**Phonon-limited electron mobility at 300 K and elastic constant C44 for a set of crystals of four elements**

The table below lists the phonon-limited electron mobility at 300 K and elastic constant C44 of 6 crystals of four elements, calculated with PBEsol in Quantum ESPRESSO. For the mobility, the bands were fitted to HSE06 in VASP, and the electron–phonon couplings come from a GGA in Quantum ESPRESSO. Keep in mind that the mean atomic mass is given by the formula. It is not an output of the calculations.

| crystal | structure | electron mobility at 300 K (cm²/(V s)) | C44 (GPa) | mean atomic mass (u) |
|---|---|---|---|---|
| AlGa2BN4 | P-42m | 883.28 | 186.9 | 29 |
| Al2GaBN4 | I-42m | 630.82 | 201.9 | 24 |
| ZnCdSeS | P3m1 | 520.21 | 17.7 | 72 |
| CaGaSiH | P3m1 | 291.98 | 41.1 | 35 |
| SrGaSiH | P3m1 | 254.70 | 44.6 | 47 |
| YScIn2N4 | R3m | 197.36 | 93.6 | 52 |

With 201.9 GPa, the elastic constant C44 of Al2GaBN4 is the highest in this table. The elastic constant C44 of ZnCdSeS, 17.7 GPa, is the lowest. Crystals with a higher mean atomic mass tend to have a lower elastic constant C44. Not every pair fits. Take YScIn2N4 (mean atomic mass 52 u, elastic constant C44 93.6 GPa) and CaGaSiH (mean atomic mass 35 u, elastic constant C44 41.1 GPa): YScIn2N4 has the higher mean atomic mass, yet its elastic constant C44 is higher. Averaged over the 3 crystals that contain nitrogen, the elastic constant C44 comes to 160.8 GPa. The other crystals average 34.5 GPa.